## Crystals that contain gallium: calculated volume per atom, formation energy and band gap

Listed below are the calculated volume per atom, formation energy and band gap of 10 crystals that contain gallium. The calculations were done with PBEsol in CP2K.

```
crystal              volume per atom (Å³)  formation energy (eV/atom)  band gap (eV)
LaScGa2O6 (P4/mmm)                 11.169                       -2.38            1.8
MgAl2Ga2CdO8 (Imm2)                10.715                       -2.29            2.6
La2GaNi8Cu (P-6m2)                 14.323                       -0.32            0.0
Ga4InN5 (R3m)                      12.382                       -0.45            0.5
Al3GaSb2As2 (Fmm2)                 26.562                       -0.22            0.4
LiGaS2 (Pna2_1)                    19.921                       -1.06            2.9
GaIn3Sb4 (P-43m)                   33.940                       -0.08            0.0
AlGa2InP4 (Amm2)                   21.735                       -0.39            1.0
Ga2SbP (P-4m2)                     24.553                       -0.20            0.0
Ga2SbAs (P-4m2)                    26.225                       -0.17            0.0
```

In most cases, a higher formation energy goes together with a larger volume per atom. A comparison of MgAl2Ga2CdO8 with LaScGa2O6 runs against this tendency: MgAl2Ga2CdO8 has a higher formation energy (-2.29 eV/atom against -2.38 eV/atom), and yet its volume per atom, 10.715 Å³, is smaller than the 11.169 Å³ of LaScGa2O6.

The volume per atom ranges from 10.715 Å³ for MgAl2Ga2CdO8 to 33.940 Å³ for GaIn3Sb4. The 4 crystals that contain antimony have a mean volume per atom of 27.820 Å³, compared with 15.041 Å³ for the remaining crystals.